## Calculated work function and density of states near the Fermi level of films with (110) faces

For 15 films with (110) faces, the work function and density of states near the Fermi level were calculated with PBEsol in CP2K and are given in the table. All calculations use structures relaxed earlier with r2SCAN.

```json
[
  {"crystal": "Nb2VCN2(110)", "crystal structure": "I4/mmm", "film": "6.5 Å", "work function (eV)": 3.433, "DOS within 0.2 eV of the Fermi level (states/eV per atom)": 0.646},
  {"crystal": "Cd(110)", "crystal structure": "I4/mmm", "film": "13.6 Å", "work function (eV)": 3.986, "DOS within 0.2 eV of the Fermi level (states/eV per atom)": 0.305},
  {"crystal": "NiRu(110)", "crystal structure": "P4/mmm", "film": "7.2 Å", "work function (eV)": 5.064, "DOS within 0.2 eV of the Fermi level (states/eV per atom)": 1.733},
  {"crystal": "Mo6C5(110)", "crystal structure": "C2/m", "film": "4.4 Å", "work function (eV)": 4.076, "DOS within 0.2 eV of the Fermi level (states/eV per atom)": 0.792},
  {"crystal": "VWSi2Ge2(110)", "crystal structure": "P4/mmm", "film": "9.1 Å", "work function (eV)": 4.414, "DOS within 0.2 eV of the Fermi level (states/eV per atom)": 0.805},
  {"crystal": "LiPd2Ge(110)", "crystal structure": "Heusler", "film": "8.5 Å", "work function (eV)": 4.330, "DOS within 0.2 eV of the Fermi level (states/eV per atom)": 0.389},
  {"crystal": "Ti4Al5Ag(110)", "crystal structure": "P4/mmm", "film": "4.0 Å", "work function (eV)": 4.034, "DOS within 0.2 eV of the Fermi level (states/eV per atom)": 1.456},
  {"crystal": "SrHf5(110)", "crystal structure": "P2/m", "film": "11.1 Å", "work function (eV)": 2.870, "DOS within 0.2 eV of the Fermi level (states/eV per atom)": 1.342},
  {"crystal": "TiAlCu2(110)", "crystal structure": "Heusler", "film": "4.2 Å", "work function (eV)": 4.438, "DOS within 0.2 eV of the Fermi level (states/eV per atom)": 0.877},
  {"crystal": "TiTaSi2Ge2(110)", "crystal structure": "F222", "film": "4.2 Å", "work function (eV)": 4.626, "DOS within 0.2 eV of the Fermi level (states/eV per atom)": 0.432},
  {"crystal": "Zr5Te4(110)", "crystal structure": "I4/m", "film": "15.2 Å", "work function (eV)": 3.756, "DOS within 0.2 eV of the Fermi level (states/eV per atom)": 0.592},
  {"crystal": "ZrTi2CN2(110)", "crystal structure": "I4/mmm", "film": "8.8 Å", "work function (eV)": 3.196, "DOS within 0.2 eV of the Fermi level (states/eV per atom)": 0.290},
  {"crystal": "MgGaNi2(110)", "crystal structure": "Heusler", "film": "4.1 Å", "work function (eV)": 3.946, "DOS within 0.2 eV of the Fermi level (states/eV per atom)": 0.578},
  {"crystal": "YPt2Ge2(110)", "crystal structure": "P4/nmm", "film": "4.2 Å", "work function (eV)": 4.106, "DOS within 0.2 eV of the Fermi level (states/eV per atom)": 0.449},
  {"crystal": "Hf2Ni3Si4(110)", "crystal structure": "Cmce", "film": "7.2 Å", "work function (eV)": 4.598, "DOS within 0.2 eV of the Fermi level (states/eV per atom)": 0.484}
]
```

In this table, density of states near the Fermi level and work function show no clear relation. The mean work function is 3.568 eV among the 3 crystals that contain carbon and 4.181 eV among the rest.